# Effective electron mass, elastic constant C11 and density across crystals of space group Fd-3m

Here are 6 crystals of space group Fd-3m with their effective electron mass, elastic constant C11 and density. The values come from PBE calculations run in GPAW.

| crystal | electron mass (mₑ) | C11 (GPa) | density (g/cm³) |
|---|---|---|---|
| SiO2 | 0.574 | 182.5 | 1.890 |
| Si3N4 | 0.384 | 512.5 | 3.909 |
| Ge3N4 | 0.175 | 361.0 | 6.318 |
| Sr2Ta2O7 | 0.760 | 256.7 | 6.965 |
| Ta2Zn2O7 | 0.286 | 259.3 | 7.371 |
| Ba2Ta2O7 | 0.817 | 240.7 | 7.468 |

There is a rough inverse trend. A larger effective electron mass usually comes with a lower elastic constant C11. This does not hold for Si3N4 and Ge3N4, though: the effective electron mass of Si3N4 is larger (0.384 mₑ compared with 0.175 mₑ), yet its elastic constant C11 is higher than that of Ge3N4 (512.5 GPa compared with 361.0 GPa).

For the 3 crystals that contain tantalum, the elastic constant C11 averages 252.2 GPa. The others average 352.0 GPa. Si3N4 has the highest elastic constant C11 in the table at 512.5 GPa, and SiO2 the lowest at 182.5 GPa.

Measured volumes are usually a little smaller than those from PBE, so measured densities tend to be a bit higher.